# Table of density of states near the Fermi level and work function for films that contain tungsten

Below are the density of states near the Fermi level and work function of 12 films that contain tungsten. They were calculated, not measured. The method was revPBE, and the program was SIESTA 5.4.2. Structures were not relaxed in this step. They had been relaxed beforehand with PBEsol.

<table>
<tr><th>crystal</th><th>crystal structure</th><th>film</th><th>DOS within 0.2 eV of the Fermi level (states/eV per atom)</th><th>work function (eV)</th></tr>
<tr><td>WP2(010)</td><td>Cmc2_1</td><td>22.3 Å</td><td>0.270</td><td>4.73</td></tr>
<tr><td>WP(11-20)</td><td>WC type</td><td>11.2 Å</td><td>0.537</td><td>4.37</td></tr>
<tr><td>WMoSi4(100)</td><td>C2/m</td><td>3.9 Å</td><td>1.099</td><td>4.34</td></tr>
<tr><td>TiNi4W(100)</td><td>C2/m</td><td>3.9 Å</td><td>1.417</td><td>4.34</td></tr>
<tr><td>TaWMo2Si8(010)</td><td>Cmm2</td><td>7.9 Å</td><td>0.440</td><td>4.25</td></tr>
<tr><td>W6Mo(110)</td><td>C2/m</td><td>8.6 Å</td><td>0.769</td><td>4.12</td></tr>
<tr><td>Ta3W2N5(10-10)</td><td>–</td><td>8 Å, W at the surface</td><td>0.753</td><td>4.12</td></tr>
<tr><td>Nb2VWO8(010)</td><td>Cmm2</td><td>10.2 Å</td><td>0.391</td><td>3.99</td></tr>
<tr><td>CoWP(001)</td><td>Pnma</td><td>13.4 Å</td><td>0.670</td><td>3.92</td></tr>
<tr><td>HfWN2(11-20)</td><td>P-6m2</td><td>4.4 Å</td><td>0.785</td><td>3.50</td></tr>
<tr><td>TaWMo(100)</td><td>Fmm2</td><td>4.8 Å</td><td>1.400</td><td>3.32</td></tr>
<tr><td>Nb2WMo2(100)</td><td>C2/m</td><td>13.0 Å</td><td>0.656</td><td>3.05</td></tr>
</table>

WP2(010) has the largest work function of the table, 4.73 eV. Nb2WMo2(100) has the smallest, 3.05 eV. Sorting the crystals by density of states near the Fermi level does not put them in any clear order of work function.

The density of states near the Fermi level is almost equal for TiNi4W(100) and TaWMo(100), at 1.417 states/eV per atom and 1.400 states/eV per atom. The work function is not. It is 4.34 eV for TiNi4W(100) and 3.32 eV for TaWMo(100). Split the table into the 3 crystals that contain phosphorus and the others. The mean work function is 4.34 eV in the first group. It is 3.89 eV in the second.